### Calculated effective hole mass and mean nearest-neighbour distance of crystals of four elements

We calculated the effective hole mass and mean nearest-neighbour distance of 9 crystals of four elements with PBEsol, using VASP, and the results are collected in the following table.

```
crystal     structure  hole mass (mₑ)  mean nearest-neighbour distance (Å)
Ba3Nb2SnO9      P-3m1             0.5                                 2.17
Mg2HfSiAs4        I-4             1.4                                 2.45
GaBiTeO6         P312             0.6                                 2.00
Al2GaInSb4      P-42m             0.1                                 2.68
Mg4TeSeS2        Imma             0.3                                 2.67
AlGaInAs3        Imm2             0.1                                 2.49
KPCO              R3m             1.5                                 1.73
YSc2In2N5        Amm2             0.3                                 2.27
Cd2SiH2O5        Imm2             2.5                                 1.51
```

Crystals with a larger mean nearest-neighbour distance tend to have a smaller effective hole mass. One departure from the trend involves Mg2HfSiAs4 and Ba3Nb2SnO9: Mg2HfSiAs4 has the larger mean nearest-neighbour distance of the two (2.45 Å versus 2.17 Å) but the larger effective hole mass (1.4 mₑ versus 0.5 mₑ).